## Calculated elastic constant C12, mean nearest-neighbour distance and elastic constant C11 of crystals of three elements

The following table holds calculated elastic constant C12, mean nearest-neighbour distance and elastic constant C11 for 11 crystals of three elements. VASP was used with PBE for all of them.

```
crystal	C12 (GPa)	mean nearest-neighbour distance (Å)	C11 (GPa)
CoRu2Mo (P4/mmm)	192.94	2.661	434
Ti2MoN3 (P-3m1)	169.20	2.126	477
PdAs2O6 (P-31m)	153.07	1.915	293
HfSiC2 (P6_3mc)	124.84	1.957	249
MgZn2N2 (P-3m1)	96.80	2.104	241
MgAgP (P-62m)	71.59	2.635	129
GeSnN2 (R3m)	58.96	1.969	205
Ba2PbO4 (I4/mmm)	35.40	2.305	148
KSrCl3 (P4/mbm)	20.03	2.968	27
Rb3BrCl2 (P-3m1)	9.31	3.474	25
Rb4SnS4 (P-43m)	7.70	2.856	25
```

As a rule, a larger mean nearest-neighbour distance goes with a lower elastic constant C11 in this table. An exception is CoRu2Mo. Its mean nearest-neighbour distance of 2.661 Å is larger than the 1.969 Å of GeSnN2. Its elastic constant C11 of 434 GPa is higher than the 205 GPa of GeSnN2. CoRu2Mo (2.661 Å) and MgAgP (2.635 Å) are close in mean nearest-neighbour distance. In elastic constant C11 they are far apart, at 434 GPa and 129 GPa. No crystal in the table has a mean nearest-neighbour distance above that of Rb3BrCl2, which is 3.474 Å. No crystal has one below that of PdAs2O6, which is 1.915 Å.